Films with (11-20) faces that contain arsenic and their band gap and surface energy

The table lists the band gap and surface energy of 8 films with (11-20) faces that contain arsenic. All values were calculated with r2SCAN in the unnamed code.

```json
[
  {"crystal": "Ga3InSb2As2(11-20)", "crystal structure": "P3m1", "film": "10.7 Å", "band gap (eV)": 0.89, "surface energy (J/m²)": 0.36},
  {"crystal": "ZnInAsSe(11-20)", "crystal structure": "R3m", "film": "8.3 Å", "band gap (eV)": 1.66, "surface energy (J/m²)": 0.45},
  {"crystal": "Al2In3As5(11-20)", "crystal structure": "R3m", "film": "4.2 Å", "band gap (eV)": 2.04, "surface energy (J/m²)": 0.52},
  {"crystal": "ZnSnSbAs(11-20)", "crystal structure": "R3m", "film": "6.4 Å", "band gap (eV)": 0.00, "surface energy (J/m²)": 0.57},
  {"crystal": "Ni2SbAs(11-20)", "crystal structure": "P-6m2", "film": "3.8 Å", "band gap (eV)": 0.00, "surface energy (J/m²)": 0.66},
  {"crystal": "MgBe2As2(11-20)", "crystal structure": "P-3m1", "film": "15.1 Å", "band gap (eV)": 1.06, "surface energy (J/m²)": 0.77},
  {"crystal": "Ga5As2P3(11-20)", "crystal structure": "R3m", "film": "5.9 Å", "band gap (eV)": 0.62, "surface energy (J/m²)": 0.86},
  {"crystal": "Al3As2P(11-20)", "crystal structure": "P3m1", "film": "7.9 Å", "band gap (eV)": 1.59, "surface energy (J/m²)": 0.89}
]
```

The highest surface energy in the table is that of Al3As2P(11-20). The lowest is that of Ga3InSb2As2(11-20). There is no clear tendency linking the surface energy to the band gap here. Split the table into two groups. The 3 crystals that contain indium average 0.44 J/m² in surface energy. The rest average 0.75 J/m².